### Change in volume per atom and distance to the site's neighbours of point defects in crystals that contain tin

For 11 point defects in crystals that contain tin, the change in volume per atom and distance to the site's neighbours were computed at the PBEsol level with GPAW. The results are collected in the table.

```
crystal       crystal structure                                               defect  change in volume (%)  mean distance to neighbours (Å)
TiSn3S8                    R-3m                                              12.5% I                  7.31                            3.017
SnSiO4                     Cmmm                            F-doped, cell of 24 atoms                  3.10                            1.762
HfSnO4                   I4_1md                                              12.5% N                  2.00                            2.139
Ge7Sn                      P3m1                                             3.57% In                  1.31                            2.573
CuAu2Sn3               P6_3/mmc                                               25% Ga                  0.92                            2.794
Sn2PbC3                    P3m1                           In-doped, cell of 24 atoms                  0.29                            2.222
Si2GeSn                    Pmm2     6.25% B, +1.5% biaxial strain in the (001) plane                 −1.38                            2.144
ZnCdCu4Sn2S8              P-42m                            V-doped, cell of 32 atoms                 −2.07                            2.249
GeSn3Te4                     Cm  12.5% As, +1.2% biaxial strain in the (10-10) plane                 −2.58                            2.970
Si5Sn7                     P3m1                                             14.3% Al                 −3.31                            2.647
Si2Ge3Sn                 Pmn2_1                            B-doped, cell of 24 atoms                 −3.55                            2.130
```

The change in volume per atom ranges from −3.55 % for B-doped Si2Ge3Sn to 7.31 % for TiSn3S8 with 12.5% I. The change in volume per atom and the distance to the site's neighbours do not appear to be related in any clear way here.